### The Poisson's ratio, density and Young's modulus of crystals of three elements

Each of the 14 crystals of three elements below appears with its Poisson's ratio, density and Young's modulus. The values come from calculations with PET-OMat-S+D3(BJ) in UPET.

```
crystal,structure,Poisson's ratio,density (g/cm³),Young's modulus (GPa)
LuNiBi,half-Heusler,0.22,11.677,150.63
AlGa3Ru2,C2,0.28,8.748,223.51
InHO2,Pa-3,0.32,6.373,169.82
WMo3S8,Cm,0.24,5.754,90.07
Sn5Se7S3,Cm,0.28,5.526,47.50
HfSnS4,P-3m1,0.24,5.334,65.25
SnSeS,P3m1,0.26,5.270,50.23
In5As3P2,C2,0.29,5.232,72.06
LiZnN,half-Heusler,0.21,5.019,220.63
MgSn2I6,P-31m,0.33,4.958,26.75
Ga2AsP,Pmn2_1,0.25,4.737,110.80
GeSnS4,I4_1/a,0.28,3.747,44.50
MgCdCl4,P2/m,0.29,3.247,26.23
AlBP2,P-6m2,0.38,2.151,34.26
```

A higher density usually goes with a higher Young's modulus, although the trend is not strict. Compare Sn5Se7S3 with Ga2AsP: the density of Sn5Se7S3, 5.526 g/cm³, exceeds that of Ga2AsP, 4.737 g/cm³, yet the Young's modulus of Sn5Se7S3, 47.50 GPa, is lower than the 110.80 GPa of Ga2AsP. Averaged over the 5 crystals that contain tin, the Young's modulus comes to 46.85 GPa, compared with 122.00 GPa for the rest. LiZnN and MgSn2I6 have nearly the same density, 5.019 g/cm³ and 4.958 g/cm³, but their Young's modulus differs clearly: 220.63 GPa against 26.75 GPa.